Maximum zone-centre phonon frequencies without LO shift of crystals of space group P3m1 that contain selenium

Here we compare maximum zone-centre phonon frequencies without LO shift for 13 crystals of space group P3m1 that contain selenium. The values come from calculations with PBEsol, run in VASP. The mean atomic mass is not a calculated result. It follows from the formula.

```
crystal     mean atomic mass (u)  max. phonon at Γ, no LO shift (cm⁻¹)
CaBeSeS                     40.0                                511.82
Be3HgSeS3                   50.3                                632.79
Cr2SeS                      53.8                                309.01
Mg2TeSe                     63.8                                291.83
LiInSe2                     69.9                                399.80
Zn5Hg3SeS7                  77.0                                332.27
MgSnPbSe3                   97.9                                226.37
ZnPbSe2                    107.6                                208.69
Cd2TeSe                    107.8                                175.82
CdSn2Te2Se                 114.0                                140.13
CdPbSe2                    119.4                                179.73
Hg6SeS5                    120.2                                280.28
Hg3SeS2                    124.1                                271.22
```

Compare the two ends. Be3HgSeS3 shows the highest maximum zone-centre phonon frequency without LO shift, 632.79 cm⁻¹. CdSn2Te2Se shows the lowest maximum zone-centre phonon frequency without LO shift, 140.13 cm⁻¹. As a rule, a higher maximum zone-centre phonon frequency without LO shift goes with a lower mean atomic mass. Some crystals may not follow it.

Hg3SeS2 goes against this. Its maximum zone-centre phonon frequency without LO shift is higher than that of Cd2TeSe, 271.22 cm⁻¹ against 175.82 cm⁻¹. Yet its mean atomic mass is higher: 124.1 u against 107.8 u. Hg6SeS5 and ZnPbSe2 also break the pattern. Hg6SeS5 has the higher maximum zone-centre phonon frequency without LO shift, 280.28 cm⁻¹ against 208.69 cm⁻¹. Yet its mean atomic mass is higher: 120.2 u against 107.6 u. Split the table in two. The 3 crystals that contain cadmium average 165.23 cm⁻¹ in maximum zone-centre phonon frequency without LO shift, the others 346.41 cm⁻¹. These results say nothing about whether the crystals can all be made. Some are known only on paper.